### Calculated distance to the site's neighbours and change in volume per atom of point defects in crystals that contain oxygen

We start from a table of 10 point defects in crystals that contain oxygen. For each one it gives the distance to the site's neighbours and change in volume per atom, as calculated with CHGNet 0.3.0 in the chgnet package.

| crystal | crystal structure | defect | mean distance to neighbours (Å) | change in volume (%) |
|---|---|---|---|---|
| Sr3SiO | Imma | Ge-doped, cell of 40 atoms | 3.62 | 0.30 |
| V2In2S3O3 | C2 | 16.7% Cl | 2.83 | 1.75 |
| LiCrO2 | R-3m | P-doped, cell of 28 atoms | 2.33 | 5.33 |
| Ba2TiSnO6 | Fm-3m | In-doped, cell of 40 atoms | 2.18 | 0.70 |
| MgO | zinc blende | In-doped, cell of 32 atoms | 2.16 | 1.05 |
| ZrHfO4 | I4_1/a | 6.25% N | 2.13 | -0.03 |
| SnSiO4 | P2_1 | Ga-doped, cell of 24 atoms | 2.10 | 1.17 |
| BaZrO3 | Cmmm | 16.7% Nb, +1.2% biaxial strain in the (110) plane | 2.06 | -0.79 |
| ZnCdO2 | Cm | 12.5% Cu | 2.04 | -1.89 |
| BaTiO3 | R3m | Fe-doped, cell of 35 atoms | 2.02 | -0.79 |

Looking down the change in volume per atom column, the largest value belongs to P-doped LiCrO2 (5.33 %) and the smallest to ZnCdO2 with 12.5% Cu (-1.89 %). On the whole, a larger distance to the site's neighbours goes with a larger change in volume per atom in this table. A case that runs against it is Ge-doped Sr3SiO, whose distance to the site's neighbours of 3.62 Å exceeds the 2.10 Å of Ga-doped SnSiO4, while its change in volume per atom of 0.30 % is smaller than the value for Ga-doped SnSiO4, 1.17 %.